# Calculated maximum zone-centre phonon frequency without LO shift, minimum optical phonon frequency, bulk modulus and longitudinal speed of sound of crystals of space group Pm

Calculations were carried out with MACE at the MACE-MPA-0 level for 14 crystals of space group Pm. The maximum zone-centre phonon frequency without LO shift, minimum optical phonon frequency, bulk modulus and longitudinal speed of sound obtained are listed below.

| crystal | max. phonon at Γ, no LO shift (cm⁻¹) | min. optical phonon at Γ (cm⁻¹) | bulk modulus (GPa) | longitudinal speed of sound (km/s) |
|---|---|---|---|---|
| Mg2In2HgBi | 176.1 | 11 | 34.4 | 2.380 |
| Mg2GaIn2Hg | 198.4 | 21 | 37.9 | 2.636 |
| Co2NiPdGe4 | 254.5 | 91 | 132.9 | 4.995 |
| Co3NiGe2 | 283.3 | 96 | 193.9 | 5.674 |
| Rb2Y2S3O | 363.9 | 45 | 38.8 | 4.351 |
| AlGaSbP | 401.4 | 58 | 65.8 | 5.118 |
| HfW3Si3Ge | 408.3 | 36 | 198.9 | 4.885 |
| Ti3CoSi4 | 412.0 | 109 | 145.4 | 7.151 |
| NaLiMn2S4 | 437.0 | 35 | 27.6 | 3.776 |
| Mg3Cu5O8 | 528.0 | 69 | 120.0 | 5.767 |
| Sc4GaInN6 | 612.4 | 93 | 185.0 | 7.771 |
| YScAl2N4 | 668.7 | 128 | 138.9 | 7.521 |
| MgSc2Al2CdO8 | 672.3 | 81 | 157.0 | 7.421 |
| FeCoNi2B4 | 718.6 | 157 | 259.0 | 7.491 |

The minimum optical phonon frequency and the bulk modulus are found to rise together in most cases. A departure from this tendency is seen for Co2NiPdGe4 and HfW3Si3Ge. Although the minimum optical phonon frequency of Co2NiPdGe4 (91 cm⁻¹) is higher than that of HfW3Si3Ge (36 cm⁻¹), its bulk modulus is lower, at 132.9 GPa against 198.9 GPa. A further exception is observed for YScAl2N4 and Sc4GaInN6: the minimum optical phonon frequency of YScAl2N4 is higher (128 cm⁻¹ against 93 cm⁻¹), but its bulk modulus is lower than that of Sc4GaInN6 (138.9 GPa against 185.0 GPa). A mean bulk modulus of 195.3 GPa is obtained for the 3 crystals that contain nickel, compared with 104.5 GPa for the rest. The extremes of the bulk modulus are given by FeCoNi2B4 with 259.0 GPa at the upper end and by NaLiMn2S4 with 27.6 GPa at the lower end.